Band gap, volume per atom and density for a set of crystals of space group P6_3/mmc that contain tellurium

The following 7 crystals of space group P6_3/mmc that contain tellurium are listed with their band gap, volume per atom and density, as calculated with r2SCAN in the program VASP. Unlike the other columns, the mean atomic mass is not calculated but taken from the formula of each crystal.

| crystal | band gap (eV) | mean atomic mass (u) | volume per atom (Å³) | density (g/cm³) |
|---|---|---|---|---|
| BiTe | 0.00 | 168.3 | 41.7 | 6.7 |
| MgTe | 1.14 | 76.0 | 31.8 | 4.0 |
| BeTe | 3.04 | 68.3 | 28.6 | 4.0 |
| HgTe | 0.00 | 164.1 | 36.3 | 7.5 |
| CdTe | 0.19 | 120.0 | 34.2 | 5.8 |
| PbTe | 1.38 | 167.4 | 43.0 | 6.5 |
| SnTe | 0.51 | 123.2 | 40.4 | 5.1 |

There is a tendency for a higher mean atomic mass to go with a higher density. One counterexample is BiTe, whose mean atomic mass of 168.3 u is higher than that of HgTe (164.1 u), although its density, 6.7 g/cm³, is lower than the 7.5 g/cm³ of HgTe. Despite heavier atoms, BiTe has the lower density, since they take up more space (41.7 Å³ per atom against 36.3 Å³ for HgTe). With density defined as mean atomic mass over volume per atom, the volume difference settles the comparison.